For 12 crystals of space group Pmmm that contain nitrogen, the table reports the transverse speed of sound and lattice parameter a. These are calculated values: UPET 0.3.1 was used with PET-OMat-S throughout.

| crystal | transverse speed of sound (km/s) | a (Å) |
|---|---|---|
| Be3BiN | 2.6 | 2.93 |
| Hf2TiRuN4 | 3.2 | 3.15 |
| Hf2TiNbN4 | 3.5 | 3.14 |
| Zr5HfN6 | 4.0 | 3.24 |
| VCr3N4 | 4.2 | 2.93 |
| Zr5CrN6 | 4.2 | 3.20 |
| Zr5TiN6 | 4.3 | 3.21 |
| YSc2InN4 | 4.3 | 3.31 |
| YSc2GaN4 | 4.4 | 3.21 |
| TiCrCN | 4.9 | 3.02 |
| YSc2AlN4 | 5.2 | 3.16 |
| Sc3AlN4 | 6.0 | 3.12 |

Comparing the lattice parameter a with the transverse speed of sound across the table, no clear pattern appears.